For 14 single layers, the table gives the band gap, electron affinity and ionisation energy, all calculated in GPAW at the SCAN level. These calculations start from structures that were relaxed with PBE beforehand.

| crystal | band gap (eV) | electron affinity (eV) | ionisation energy (eV) |
|---|---|---|---|
| MoSe2 | 1.52 | 4.0 | 5.5 |
| SiPS3 | 1.69 | 4.0 | 5.7 |
| SnPbBr4 | 2.52 | 4.3 | 6.9 |
| Ga3Se2S | 2.38 | 3.8 | 6.2 |
| CdHgI4 | 1.62 | 4.9 | 6.6 |
| InS | 1.96 | 4.7 | 6.6 |
| Pb2SO | 1.54 | 2.9 | 4.4 |
| GeS | 2.03 | 3.3 | 5.4 |
| SnPbCl4 | 2.76 | 4.4 | 7.1 |
| Hf2SnSeS5 | 1.07 | 5.5 | 6.6 |
| InTe | 1.57 | 4.1 | 5.6 |
| Pt3Se4S2 | 1.78 | 4.4 | 6.2 |
| SnPbI4 | 2.37 | 4.0 | 6.3 |
| Ge2TeS | 1.06 | 3.4 | 4.5 |

In most cases, the crystals with a higher ionisation energy also show a larger electron affinity. SnPbCl4 and Hf2SnSeS5 go against the trend. With 7.1 eV against 6.6 eV, SnPbCl4 has the higher ionisation energy, yet its electron affinity of 4.4 eV is smaller than the 5.5 eV of Hf2SnSeS5. At 7.1 eV, the ionisation energy of SnPbCl4 is the highest ionisation energy here. The lowest ionisation energy is that of Pb2SO, at 4.4 eV. On average, the ionisation energy is 6.7 eV for the 4 crystals that contain tin and 5.7 eV for the rest.